Results for crystals of space group P-6c2 that contain fluorine: volume per atom, band gap on the k-point mesh, lattice parameter c and formation energy

The table lists volume per atom, band gap on the k-point mesh, lattice parameter c and formation energy for 9 crystals of space group P-6c2 that contain fluorine, calculated with PBE+U in VASP 6.6.1. Zero stands for any gap under 0.1 eV.

```
crystal    volume per atom (Å³)  gap on the k-point mesh (eV)  c (Å)  formation energy (eV/atom)
KMnBe3F9                   14.1                           5.0   9.94                      -3.411
CsBe3NiF9                  14.3                           6.3   9.81                      -3.271
NaZn3FeF9                  14.7                           1.6  12.29                      -2.593
CsZn3CoF9                  19.5                           2.7  11.13                      -2.595
RbZn3FeF9                  19.0                           1.9  11.28                      -2.632
CsZn3FeF9                  19.8                           1.9  11.17                      -2.644
CsMnBe3F9                  15.3                           5.1  10.07                      -3.413
NaBe3FeF9                  12.6                           4.3   9.65                      -3.287
KZn3FeF9                   18.3                           1.9  11.43                      -2.624
```

The formation energy spans from -3.413 eV/atom for CsMnBe3F9 to -2.593 eV/atom for NaZn3FeF9. Where the band gap on the k-point mesh is larger, the formation energy is usually lower. This does not hold for CsBe3NiF9 and KMnBe3F9. Although CsBe3NiF9 has the larger band gap on the k-point mesh (6.3 eV against 5.0 eV), its formation energy of -3.271 eV/atom is higher than the -3.411 eV/atom of KMnBe3F9. Compared with RbZn3FeF9, CsZn3CoF9 too has a larger band gap on the k-point mesh (2.7 eV to 1.9 eV) and yet a higher formation energy (-2.595 eV/atom to -2.632 eV/atom). In the series NaZn3FeF9 -2.593 eV/atom, KZn3FeF9 -2.624 eV/atom, RbZn3FeF9 -2.632 eV/atom, CsZn3FeF9 -2.644 eV/atom, the formation energy decreases with each step down the group.